The table below lists the longitudinal speed of sound, transverse speed of sound and elastic constant C12 of 9 crystals of two elements, all calculated with PW91 in SIESTA 5.4.2.

\begin{tabular}{lrrrr}
\hline
crystal & structure & longitudinal speed of sound (km/s) & transverse speed of sound (km/s) & C12 (GPa) \\
\hline
Li3As & Fm-3m & 5.360 & 3.370 & 27.15 \\
LaH2 & fluorite & 4.550 & 2.569 & 48.19 \\
YGa2 & P6/mmm & 4.906 & 2.951 & 55.42 \\
SnO & rock salt & 4.651 & 2.239 & 68.75 \\
Ga2Pt & antifluorite & 3.620 & 1.383 & 98.43 \\
HfC & rock salt & 6.236 & 3.826 & 107.35 \\
HfN & rock salt & 5.974 & 3.408 & 119.33 \\
MgW2 & cubic Laves & 4.697 & 2.380 & 139.09 \\
Pt3Pb & Cu3Au type & 3.535 & 1.559 & 149.86 \\
\hline
\end{tabular}

Within this table, knowing the elastic constant C12 of a crystal gives little indication of its transverse speed of sound. The highest elastic constant C12 in the table belongs to Pt3Pb (149.86 GPa), and the lowest to Li3As (27.15 GPa).